Numerical results for crystals of space group C2: density and volume per atom

Listed below are 9 crystals of space group C2 with their density and volume per atom, calculated in UPET 0.3.1 at the PET-OMat-S level. The mean atomic mass requires no calculation. It is fixed by the formula.

```
crystal        mean atomic mass (u)  density (g/cm³)  volume per atom (Å³)
Ta3Nb3C4N2                    74.80             10.3                  12.1
Nb2ZnCdO7                     43.24              4.7                  15.2
K4Na4SiGe3As8                 54.69              3.1                  29.0
SiSn3S8                       53.39              3.2                  28.1
Ta2Nb2AsP3                    89.44              9.0                  16.5
GaAlAs2                       61.64              4.3                  23.7
HfCoNiSi2                     70.46              8.7                  13.4
NbW2CN2                       83.44             13.0                  10.7
GaAlN2                        31.18              4.8                  10.9
```

Of all entries, K4Na4SiGe3As8 has the largest volume per atom (29.0 Å³) and NbW2CN2 the smallest volume per atom (10.7 Å³). Crystals with a larger volume per atom tend to have a lower density. The tendency does not hold for Ta2Nb2AsP3 compared with GaAlN2. Although the volume per atom of Ta2Nb2AsP3 is larger, at 16.5 Å³ against 10.9 Å³, its density of 9.0 g/cm³ is higher than the 4.8 g/cm³ of GaAlN2. The comparison of Ta2Nb2AsP3 and GaAlN2 is decided by atomic mass. The atoms of Ta2Nb2AsP3 average 89.44 u, those of GaAlN2 31.18 u. Divided by the volume per atom, this still gives Ta2Nb2AsP3 the higher density, although its volume per atom is larger. A mean volume per atom of 11.2 Å³ is found for the 3 crystals that contain nitrogen, compared with 21.0 Å³ for the rest. NbW2CN2 and GaAlN2 have nearly the same volume per atom (10.7 Å³ and 10.9 Å³) but clearly different densities (13.0 g/cm³ and 4.8 g/cm³).

Some of these crystals exist only on paper. Calculations like these do not show which of them can be made.